## Computed band gap, mean nearest-neighbour distance and density of states near the Fermi level of crystals that contain potassium

Below are 8 crystals that contain potassium. Their band gap, mean nearest-neighbour distance and density of states near the Fermi level come from calculations with AM05, run in VASP.

\begin{tabular}{lrrrr}
\hline
crystal & structure & band gap (eV) & mean nearest-neighbour distance (Å) & DOS within 0.2 eV of the Fermi level (states/eV per atom) \\
\hline
KAg2Sb & Heusler & 0.000 & 3.0951 & 0.15 \\
K2FeAgH6 & P4/mmm & 0.000 & 1.9068 & 0.49 \\
KScRu2O6 & P4/mmm & 0.000 & 2.0593 & 0.59 \\
K2LiFeH6 & P4/mmm & 0.000 & 1.9100 & 0.54 \\
K2FeCuH6 & P4/mmm & 0.000 & 1.8532 & 0.44 \\
KNi2Se2 & I4/mmm & 0.000 & 2.5469 & 1.11 \\
K2FeAuH6 & P4/mmm & 0.000 & 1.9010 & 0.53 \\
K2Zn2CO & P-6m2 & 0.000 & 2.3839 & 0.25 \\
\hline
\end{tabular}

We find no clear trend connecting density of states near the Fermi level and mean nearest-neighbour distance for these crystals. KAg2Sb has the largest mean nearest-neighbour distance in the table, 3.0951 Å. At the other end, K2FeCuH6 has the smallest mean nearest-neighbour distance, 1.8532 Å.